Calculated values: longitudinal speed of sound and transverse speed of sound of crystals that contain phosphorus

The following 7 crystals that contain phosphorus are shown with longitudinal speed of sound and transverse speed of sound. The calculations used SevenNet-0 and were run in SevenNet. The mean atomic mass comes from the chemical formula, not from the calculations.

```
crystal      structure  longitudinal speed of sound (km/s)  transverse speed of sound (km/s)  mean atomic mass (u)
TaWMoP3             R3                                5.43                               2.5                    92
In4As3P           Amm2                                3.67                               1.9                    89
In2AsP            Pmm2                                3.98                               2.1                    84
AlGaSbP           Pmm2                                4.60                               2.3                    62
Al5InSbAs4P         Cm                                5.01                               2.6                    59
Ca2LaSiP          P4mm                                4.02                               1.7                    56
AlGa2PN2         I-4m2                                6.17                               3.2                    38
```

- Most pairs of crystals follow one pattern. The one with the higher longitudinal speed of sound also has the higher transverse speed of sound.
- An exception is TaWMoP3. It has a higher longitudinal speed of sound than Al5InSbAs4P (5.43 km/s and 5.01 km/s), yet a lower transverse speed of sound (2.5 km/s and 2.6 km/s).
- The mean longitudinal speed of sound is 5.26 km/s for the 3 crystals that contain aluminium and 4.27 km/s for the rest.